Computed electron affinity, minimum direct gap and ionisation energy in a set of sheets that contain bromine

The table below lists electron affinity, minimum direct gap and ionisation energy for 10 sheets that contain bromine, calculated with PBEsol+D3(BJ) in GPAW. Structural relaxation had been carried out earlier with PBE+D3(BJ), not with the method of these calculations.

```
crystal              form  electron affinity (eV)  minimum direct gap (eV)  ionisation energy (eV)
MgGeBr6      single layer                   5.442                     1.50                   6.932
Cd3HgBr3Cl5  single layer                   4.675                     2.71                   7.390
MgZnBr4          3 layers                   3.776                     3.41                   7.110
SbBr3            2 layers                   4.336                     2.34                   6.636
GaCuBr4          3 layers                   4.705                     0.21                   4.874
CaHBr            2 layers                   2.897                     4.13                   6.958
Mg2BrCl3     single layer                   2.379                     5.78                   8.162
Bi2BrClO2        2 layers                   4.874                     2.28                   7.087
LiBiBr4      single layer                   4.545                     2.65                   6.987
AlBr3            3 layers                   2.839                     3.80                   6.550
```

In general, the minimum direct gap is smaller where the electron affinity is larger. An exception is found in Cd3HgBr3Cl5 and SbBr3: the electron affinity of Cd3HgBr3Cl5 is larger (4.675 eV against 4.336 eV), but its minimum direct gap of 2.71 eV is larger than the 2.34 eV of SbBr3. Although Cd3HgBr3Cl5 and GaCuBr4 are close in electron affinity, at 4.675 eV and 4.705 eV, their minimum direct gap is 2.71 eV and 0.21 eV respectively.